Computed density of states near the Fermi level and lattice parameter c of crystals of space group P-62m that contain silicon

The density of states near the Fermi level and lattice parameter c given here for 8 crystals of space group P-62m that contain silicon were obtained by calculation, using rev-vdW-DF2 as implemented in CP2K. The mean atomic mass depends only on the formula and is listed for reference, not as a calculated result.

| crystal | mean atomic mass (u) | DOS within 0.2 eV of the Fermi level (states/eV per atom) | c (Å) |
|---|---|---|---|
| LuAgSi | 103.6 | 0.147 | 4.118 |
| YAgSi | 75.0 | 0.156 | 4.178 |
| ScAgSi | 60.3 | 0.202 | 4.001 |
| Pd2Si | 80.3 | 0.233 | 3.488 |
| HfTiSi | 84.8 | 0.559 | 3.661 |
| ZrTiSi | 55.7 | 0.709 | 3.697 |
| TiNbSi | 56.3 | 0.867 | 3.548 |
| TiTaSi | 85.6 | 0.894 | 3.541 |

Of all crystals in the table, YAgSi has the largest lattice parameter c (4.178 Å) and Pd2Si the smallest (3.488 Å). In most cases, a crystal whose lattice parameter c is larger has a density of states near the Fermi level that is lower, although there are exceptions. Not every pair follows the trend. ZrTiSi, whose lattice parameter c is larger than that of Pd2Si (3.697 Å versus 3.488 Å), has a density of states near the Fermi level of 0.709 states/eV per atom, which is higher than the 0.233 states/eV per atom found for Pd2Si.